For 10 crystals of four elements we calculated the bulk modulus, refractive index and Young's modulus with PBEsol, running VASP, and the results are summarised below.

| crystal | bulk modulus (GPa) | long-wavelength refractive index | Young's modulus (GPa) |
|---|---|---|---|
| Ba2TaAsO6 (Fm-3m) | 153 | 2.5 | 196.64 |
| NaLiN2O6 (R-3) | 36 | 1.6 | 50.25 |
| NbCu3Se3S (R3m) | 42 | 2.8 | 64.21 |
| Mg2Cd2SeS3 (Amm2) | 57 | 2.3 | 46.27 |
| BaHf2PbO6 (P4/mmm) | 177 | 2.4 | 249.54 |
| Al2Ga3InN6 (P-4m2) | 182 | 2.4 | 244.63 |
| Si4GeSnN8 (Pm) | 199 | 2.2 | 216.83 |
| Lu2ScAlO6 (R3) | 179 | 2.1 | 212.80 |
| Zn2GeSnO6 (C2/m) | 127 | 2.1 | 176.82 |
| MgCdSi2P4 (I-4) | 80 | 3.1 | 94.62 |

Knowing the refractive index of a crystal here says little about its Young's modulus.

Bear in mind that some of these crystals exist only on paper, and calculations of this kind do not tell us which can be made.